This memo collects calculated formation energy, density and mean nearest-neighbour distance for 12 crystals of two elements. The calculations were run with PBE in VASP. The mean atomic mass in the table is not a result of the calculations. It follows directly from the formula.

```
crystal  structure  formation energy (eV/atom)  density (g/cm³)  mean atomic mass (u)  mean nearest-neighbour distance (Å)
Li7Sn2        Cmmm                       -0.38              3.0                    32                               2.7397
Mg5In2        C2/m                       -0.08              3.6                    50                               2.9814
Al5Ni         Cmmm                       -0.15              3.6                    32                               2.7031
RbF      rock salt                       -2.67              3.7                    52                               2.8707
AlAs     rock salt                       -0.21              4.5                    51                               2.6520
GeO2          Pbcn                       -1.58              6.1                    35                               1.8974
GeSb7          R3m                        0.05              6.2                   116                               2.8592
BiF3          Pnma                       -2.44              7.4                    66                               2.3242
Ag2B        rutile                        0.78              7.9                    76                               2.2123
In2Fe         Fmmm                        0.11              8.0                    95                               2.7548
InTl          R-3m                        0.02              9.0                   160                               3.4579
AuBi4       P4/nbm                        0.04             11.3                   207                               3.0488
```

The mean atomic mass and the density mostly move in the same direction. A crystal with a higher mean atomic mass usually also has a higher density. Compare RbF and GeO2: the mean atomic mass is higher for RbF (52 u as opposed to 35 u), yet the density of RbF is lower, at 3.7 g/cm³ against 6.1 g/cm³. The volume per atom explains the result. At 23.7 Å³, the atoms of RbF take up more room than those of GeO2, at 9.5 Å³. Since density is mean atomic mass divided by volume per atom, this makes RbF the less dense crystal despite its heavier atoms. At the upper end of the density values is AuBi4, with 11.3 g/cm³. At the lower end is Li7Sn2, with 3.0 g/cm³.